Here we collect calculated values of the mean nearest-neighbour distance, surface energy and work function for 10 films that contain silver. Every value comes from PBEsol calculations run in VASP 6.6.1.

| crystal | crystal structure | film | mean nearest-neighbour distance (Å) | surface energy (J/m²) | work function (eV) |
|---|---|---|---|---|---|
| InAgO2(10-10) | R-3m | 5.7 Å | 2.0286 | 1.198 | 5.613 |
| Al2CoAg(110) | P4/mmm | 6.1 Å | 2.5150 | 1.664 | 4.783 |
| Ag2W3(010) | Fmmm | 8.9 Å | 2.6768 | 2.309 | 4.746 |
| AlCuAg(100) | C2/m | 13.1 Å | 2.6424 | 1.257 | 4.618 |
| CdAg3(0001) | P6_3/mmc | 9.5 Å | 2.8813 | 0.947 | 4.609 |
| Cu2AgSn(100) | Pmmn | 6.6 Å | 2.6679 | 0.968 | 4.581 |
| AgPd2Sn2(11-20) | P3m1 | 6.7 Å | 2.6811 | 0.969 | 4.506 |
| AlCu2Ag2(11-20) | R3m | 8.4 Å | 2.5303 | 1.225 | 4.389 |
| Mg2Ag(001) | I4/mmm | 10.1 Å | 2.8125 | 0.786 | 3.439 |
| CaAg(100) | Cmcm | 6.1 Å | 2.9338 | 0.774 | 3.284 |

Of the crystals listed, Ag2W3(010) has the highest surface energy (2.309 J/m²) and CaAg(100) the lowest (0.774 J/m²). The work function and the surface energy tend to rise together: a larger work function mostly goes with a higher surface energy. The trend does not hold for CdAg3(0001) and AlCu2Ag2(11-20). Although the work function of CdAg3(0001) is larger (4.609 eV against 4.389 eV), its surface energy of 0.947 J/m² is lower than the 1.225 J/m² of AlCu2Ag2(11-20). The work function hardly separates Al2CoAg(110) (4.783 eV) from Ag2W3(010) (4.746 eV). The surface energy, by contrast, does: 1.664 J/m² against 2.309 J/m².